Calculated minimum direct gaps for crystals that contain hafnium

The rows hold 9 crystals that contain hafnium. Their minimum direct gaps are calculated values, obtained with PBEsol in Quantum ESPRESSO 7.5. Before these calculations, each structure was relaxed with LDA. The mean atomic masses need no calculation. The formulas fix them.

| crystal | mean atomic mass (u) | minimum direct gap (eV) |
|---|---|---|
| Zr3HfO8 (Pmm2) | 48.3 | 4.226 |
| Hf3SnO8 (P3m1) | 65.2 | 4.023 |
| Zr2HfO6 (P-3m1) | 50.8 | 3.784 |
| ZrHf2TiO8 (P-42m) | 52.0 | 3.504 |
| BaSrHfTiO6 (Pmm2) | 54.7 | 2.653 |
| HfSnO4 (Cmmm) | 60.2 | 2.471 |
| Sr2HfPbO6 (Amm2) | 65.7 | 1.609 |
| Ba2HfPbO6 (P4/mmm) | 75.6 | 1.096 |
| HfWO5 (Pmn2_1) | 63.2 | 0.775 |

The minimum direct gap of Zr3HfO8 is the largest here, at 4.226 eV. That of HfWO5 is the smallest, at 0.775 eV. Crystals with a higher mean atomic mass tend to have a smaller minimum direct gap.

Hf3SnO8 breaks the tendency. With 65.2 u, its mean atomic mass is higher than the 54.7 u of BaSrHfTiO6. Its minimum direct gap of 4.023 eV is larger than the 2.653 eV of BaSrHfTiO6. Sr2HfPbO6 and HfWO5 are another exception. Sr2HfPbO6 has the higher mean atomic mass, 65.7 u against 63.2 u. Yet its minimum direct gap is larger, 1.609 eV against 0.775 eV. Compare Hf3SnO8 (mean atomic mass 65.2 u, minimum direct gap 4.023 eV) with Sr2HfPbO6 (mean atomic mass 65.7 u, minimum direct gap 1.609 eV). The mean atomic mass is nearly equal, the minimum direct gap is not.